Calculations with PBEsol+D3(BJ) in GPAW supply the band gap, mean nearest-neighbour distance and density of 12 crystals of space group R3m that contain arsenic, and the table collects the results. The mean atomic mass requires no calculation of the crystal at all, since it follows from the formula. The band gaps from PBEsol+D3(BJ) should be read with the usual caution, since they tend to be smaller than measured ones.

```
crystal   band gap (eV)  mean nearest-neighbour distance (Å)  mean atomic mass (u)  density (g/cm³)
B12AsP             2.49                                 1.76                    17             3.19
ZnAlAsSe           1.45                                 2.41                    62             4.65
AlCdAsSe           1.17                                 2.46                    73             4.99
GaAlAs2            0.98                                 2.44                    62             4.57
Al2SbAs            0.57                                 2.49                    63             4.13
AlHgAsSe           0.36                                 2.45                    95             6.40
AlTlAsP            0.33                                 2.42                    84             5.81
AlBAs2             0.25                                 2.16                    47             4.40
In2AsP             0.18                                 2.54                    84             5.38
GaInSbAs           0.00                                 2.53                    95             5.77
In2SbAs            0.00                                 2.65                   107             5.88
ZnSnAs2            0.00                                 2.47                    83             5.75
```

Among the crystals in the table, 3 contain indium. Their mean band gap is 0.06 eV, whereas the mean for the others is 0.84 eV. If we order the crystals by mean atomic mass, we see that those with a higher mean atomic mass mostly have a smaller band gap, though not in every case. A counterexample is provided by AlCdAsSe, whose mean atomic mass of 73 u is higher than the 47 u of AlBAs2, while its band gap (1.17 eV) is nevertheless larger than the 0.25 eV of AlBAs2.